Results for point defects in crystals that contain nitrogen: outward shift of the neighbours and defect formation energy

For 9 point defects in crystals that contain nitrogen, the outward shift of the neighbours and defect formation energy were calculated with MACE-MPA-0 in MACE 0.3.16. The results are given below.

| crystal | crystal structure | defect | mean outward shift of neighbours (Å) | defect formation energy (eV) |
|---|---|---|---|---|
| Si2N2O | Cmc2_1 | N vacancy, cell of 29 atoms | −0.134 | 4.777 |
| AlN | wurtzite | N vacancy, +1% biaxial strain in the (0001) plane, cell of 35 atoms | −0.066 | 2.460 |
| Ga3AlN4 | Pm | Al-on-Ga antisite (site 1 of 3), cell of 32 atoms | −0.051 | −1.811 |
| ScAl3N4 | Pmm2 | N vacancy (next to 2 Al and 2 Sc), cell of 31 atoms | −0.026 | 4.085 |
| WMoN2 | P3m1 | Mo vacancy (site 1 of 2), −2% biaxial strain in the (0001) plane, cell of 31 atoms | 0.017 | 0.839 |
| LiMgN | Pnma | Li-on-Mg antisite, cell of 24 atoms | 0.045 | 1.112 |
| Zr2CN | R-3m | C vacancy, cell of 27 atoms | 0.094 | 1.768 |
| InN | wurtzite | In vacancy, cell of 35 atoms | 0.154 | 4.470 |
| GaInN2 | P-4m2 | In-on-Ga antisite, cell of 32 atoms | 0.173 | 1.115 |

Across the table, the In-on-Ga antisite in GaInN2 is at the top end of the outward shift of the neighbours range with 0.173 Å, and the N vacancy in Si2N2O is at the bottom end with −0.134 Å. The outward shift of the neighbours and the defect formation energy show no clear relation in this table. For the energies below, the defects are neutral and the pure elements serve as the source and sink of atoms.